For 6 crystals that contain carbon, the minimum direct gap, minimum optical phonon frequency, maximum zone-centre phonon frequency without LO shift and mean nearest-neighbour distance were calculated in GPAW 26.7.0 at the r2SCAN level and are listed in the table.

<table>
<tr><th>crystal</th><th>structure</th><th>minimum direct gap (eV)</th><th>min. optical phonon at Γ (cm⁻¹)</th><th>max. phonon at Γ, no LO shift (cm⁻¹)</th><th>mean nearest-neighbour distance (Å)</th></tr>
<tr><td>SrP2C</td><td>R-3m</td><td>1.191</td><td>103</td><td>1308</td><td>2.012</td></tr>
<tr><td>SrAs2C</td><td>R-3m</td><td>1.028</td><td>78</td><td>1151</td><td>2.120</td></tr>
<tr><td>Zn5TeC2</td><td>P-62m</td><td>0.810</td><td>41</td><td>811</td><td>2.092</td></tr>
<tr><td>Si2GeC</td><td>I-42d</td><td>0.757</td><td>162</td><td>704</td><td>2.054</td></tr>
<tr><td>Si4SnC5</td><td>P3m1</td><td>2.662</td><td>108</td><td>935</td><td>1.901</td></tr>
<tr><td>SiC</td><td>wurtzite</td><td>4.491</td><td>271</td><td>846</td><td>1.886</td></tr>
</table>

The minimum direct gap mostly runs against the mean nearest-neighbour distance. A crystal whose mean nearest-neighbour distance is larger usually has a smaller minimum direct gap. The tendency does not hold for SrAs2C and Si2GeC. With a mean nearest-neighbour distance of 2.120 Å against 2.054 Å, SrAs2C still has a minimum direct gap of 1.028 eV, which is larger than the 0.757 eV of Si2GeC. Crystals that contain silicon (3 of them) average 2.637 eV in minimum direct gap, compared with 1.010 eV for the remaining entries.